**Table of calculated work function and surface energy: films that contain indium**

Using Quantum ESPRESSO 7.5 with PBE, we calculated the work function and surface energy of 13 films that contain indium. The table summarizes the values.

```
crystal         crystal structure    film  work function (eV)  surface energy (J/m²)
K2InTl(110)                 F-43m   5.8 Å               1.990                   0.10
InSb(010)                    Pmmn  15.0 Å               4.322                   0.29
GaInP2(11-20)                R-3m   3.8 Å               4.774                   0.37
InAg(11-20)                  P3m1   9.8 Å               3.879                   0.39
Al3In(0001)              P6_3/mmc   7.7 Å               3.874                   0.49
LaIn3(111)             Cu3Au type  13.9 Å               3.555                   0.68
In2Ni3Sb2(001)               C2/m  10.3 Å               4.458                   0.85
ScInN2(110)                P4/mmm   4.6 Å               3.864                   0.85
GaInN2(11-20)                R-3m   9.5 Å               4.710                   1.16
In3Ru(001)               P4_2/mnm  11.1 Å               4.201                   1.25
Sc3In2N5(100)                C2/m  18.7 Å               5.058                   2.14
Sc4AlInN6(010)               Pmmn   4.7 Å               3.156                   2.80
Sc5InN6(010)                 C2/m   4.8 Å               3.459                   2.96
```

Of the crystals in the table, Sc3In2N5(100) has the largest work function, at 5.058 eV, and K2InTl(110) has the smallest, at 1.990 eV. No consistent pattern links the work function to the surface energy here.